Listed here are 16 crystals that contain oxygen together with their net spin moment per atom, volume per atom and density, each obtained from an r2SCAN calculation in VASP 6.6.1.

| crystal | net moment per atom (μB) | volume per atom (Å³) | density (g/cm³) |
|---|---|---|---|
| ZnCuO2 (P4/nmm) | 0.25 | 9.58 | 7.0 |
| Li3Fe3PtO8 (R-3m) | 1.00 | 9.90 | 5.7 |
| MgMnO2 (P2_1/m) | 0.00 | 10.04 | 4.6 |
| MnFeO3 (R3c) | 1.70 | 10.05 | 5.2 |
| TiVO4 (I4_1md) | 0.17 | 10.15 | 4.4 |
| MgCrO3 (cubic perovskite) | 0.40 | 10.20 | 4.0 |
| VWO4 (Pnc2) | 0.48 | 10.80 | 7.7 |
| La4Al3FeO12 (Im-3m) | 0.05 | 10.87 | 6.8 |
| CaMnO3 (P6_3/mmc) | 0.60 | 11.06 | 4.3 |
| Ti2MnO4 (spinel) | 0.43 | 11.23 | 4.5 |
| Sr2Mn2O5 (Pbam) | 0.89 | 12.69 | 5.3 |
| ZnCuSn4O10 (Amm2) | 0.06 | 13.11 | 6.0 |
| Y5Mo2O12 (C2/m) | 0.05 | 13.18 | 5.5 |
| Sr2FeBiO6 (Fm-3m) | 0.49 | 13.38 | 6.7 |
| LiHf2FeO6 (Amm2) | 0.50 | 13.45 | 6.4 |
| MnSe2O6 (P2_1/c) | 0.33 | 13.91 | 4.1 |

No clear connection between the density and the net spin moment per atom can be seen among these crystals. The net spin moment per atom ranges from 0.00 μB for MgMnO2 to 1.70 μB for MnFeO3. With densities of 5.2 g/cm³ and 5.3 g/cm³, MnFeO3 and Sr2Mn2O5 are almost alike in this respect, yet their net spin moments per atom of 1.70 μB and 0.89 μB are clearly apart.